For 9 crystals of two elements, we calculated the density of states near the Fermi level and maximum atomic spin moment using optB88-vdW as implemented in SIESTA 5.4.2, and the results are collected here.

| crystal | DOS within 0.2 eV of the Fermi level (states/eV per atom) | max. spin moment of an atom (μB) |
|---|---|---|
| MnAu2 (I4/mmm) | 0.33 | 4.0 |
| CrTe2 (P-3m1) | 0.52 | 2.8 |
| CrSe2 (P-3m1) | 0.59 | 2.6 |
| MnGa (P4/mmm) | 0.48 | 2.5 |
| CrS2 (P-3m1) | 0.64 | 2.3 |
| FeO (P4_2/mmc) | 0.99 | 2.1 |
| FeRu (Fd-3m) | 1.23 | 2.0 |
| CoAg3 (Cu3Au type) | 1.41 | 1.6 |
| FeGe (P6/mmm) | 0.81 | 1.4 |

In this set, the maximum atomic spin moment spans 1.4 μB (FeGe) to 4.0 μB (MnAu2). The maximum atomic spin moment and the density of states near the Fermi level broadly move in opposite directions: where the maximum atomic spin moment is larger, the density of states near the Fermi level is mostly lower. An exception appears for FeRu and FeGe, where FeRu has the larger maximum atomic spin moment (2.0 μB against 1.4 μB) but a higher density of states near the Fermi level (1.23 states/eV per atom against 0.81 states/eV per atom). Down a single group of the periodic table, the maximum atomic spin moment climbs step by step: CrS2 2.3 μB, CrSe2 2.6 μB, CrTe2 2.8 μB. For the 3 crystals that contain iron, the maximum atomic spin moment averages 1.8 μB. The other crystals average 2.6 μB.